In the table below are the distance to the site's neighbours and change in volume per atom of 11 point defects in crystals that contain nickel. These values were not taken from elsewhere but calculated by us with MACE-MPA-0 in MACE 0.3.16.

\begin{tabular}{lrrrr}
\hline
crystal & crystal structure & defect & mean distance to neighbours (Å) & change in volume (\%) \\
\hline
MgNi2O4 & I4\_1/a & Ag-doped, cell of 28 atoms & 2.136 & 1.634 \\
Co3NiSi4 & P4/mmm & 16.7\% Fe & 2.386 & -0.513 \\
NiSi & P2\_13 & 6.25\% Ge & 2.462 & 1.008 \\
LaNiSi & I4\_1md & Zn-doped, −1.5\% biaxial strain in the (001) plane, cell of 30 atoms & 2.479 & 0.847 \\
Ni & fcc & 3.7\% Mn & 2.498 & 0.562 \\
AlNi & CsCl type & 6.25\% Ga & 2.507 & 0.203 \\
Ni2Pt & P-3m1 & 25\% Al & 2.616 & 2.623 \\
CoNiPd2 & Pmm2 & 25\% Fe & 2.654 & 0.539 \\
NiCu3Pt & R3m & 4.76\% Mn & 2.655 & 0.457 \\
ScNi2 & cubic Laves & Y-doped, cell of 24 atoms & 2.944 & 1.607 \\
TlNi2Se2 & I4/mmm & Cl-doped, cell of 25 atoms & 3.097 & 6.036 \\
\hline
\end{tabular}

We see no clear relation between the change in volume per atom and the distance to the site's neighbours in this table. The distance to the site's neighbours of Ag-doped MgNi2O4 and of Y-doped ScNi2 differs clearly (2.136 Å and 2.944 Å) even though their change in volume per atom is nearly identical (1.634 % and 1.607 %).